Crystals of two elements: volume per atom and density of states near the Fermi level

For 9 crystals of two elements, the volume per atom and density of states near the Fermi level given below were calculated with PBEsol, using SIESTA. Values of the mean atomic mass were not calculated but follow from the composition stated in the formula.

```
crystal  structure  mean atomic mass (u)  volume per atom (Å³)  DOS within 0.2 eV of the Fermi level (states/eV per atom)
BSb      CsCl type                    66                 16.15                                                      0.466
AuPt          R-3m                   196                 16.06                                                      0.565
PtRh          R-3m                   149                 14.30                                                      1.700
FePt     CsCl type                   125                 13.79                                                      1.419
Hf3N2          R3m                   113                 13.64                                                      0.580
NiPd       WC type                    83                 12.75                                                      1.935
AlCu3       P4/mmm                    54                 12.00                                                      0.297
MnO2      fluorite                    29                  8.77                                                      0.344
VN       NiAs type                    32                  8.50                                                      0.456
```

Of the crystals listed, BSb has the largest volume per atom (16.15 Å³) and VN the smallest (8.50 Å³). In general, the mean atomic mass is higher where the volume per atom is larger. Contrary to this tendency, the mean atomic mass of BSb (66 u) is lower than that of FePt (125 u), even though the volume per atom of BSb (16.15 Å³) is larger than that of FePt (13.79 Å³). BSb and AuPt differ little in volume per atom, 16.15 Å³ compared with 16.06 Å³, but considerably in mean atomic mass, 66 u compared with 196 u. Among the crystals, the 3 that contain platinum average 14.72 Å³ in volume per atom, against 11.97 Å³ for the remainder.